## Films with (11-20) faces that contain germanium: ionisation energy and electron affinity

The table lists ionisation energy and electron affinity for 6 films with (11-20) faces that contain germanium. All values were calculated at the r2SCAN level with the unnamed plane-wave code. Input structures: relaxed with PBEsol.

```
crystal            crystal structure   film  ionisation energy (eV)  electron affinity (eV)
Si5Ge4C(11-20)                   R3m  3.8 Å                    5.25                    4.53
Si4GeC(11-20)                   P3m1  3.6 Å                    5.13                    4.40
MoGeC2(11-20)                   P3m1  6.4 Å                    4.67                    4.66
Si3GeSnC3(11-20)                 R3m  8.4 Å                    4.60                    4.47
Hf2CoCuGe2(11-20)                R3m  8.2 Å                    4.19                    4.11
CaMgSi2Ge2(11-20)                R3m  3.8 Å                    4.08                    4.03
```

The data show a general tendency for electron affinity to increase as ionisation energy increases. Si5Ge4C(11-20) departs from the tendency relative to MoGeC2(11-20): ionisation energy 5.25 eV against 4.67 eV, electron affinity 4.53 eV against 4.66 eV. Its electron affinity is thus smaller although its ionisation energy is higher. Of all entries, Si5Ge4C(11-20) has the highest ionisation energy, at 5.25 eV, and CaMgSi2Ge2(11-20) the lowest, at 4.08 eV.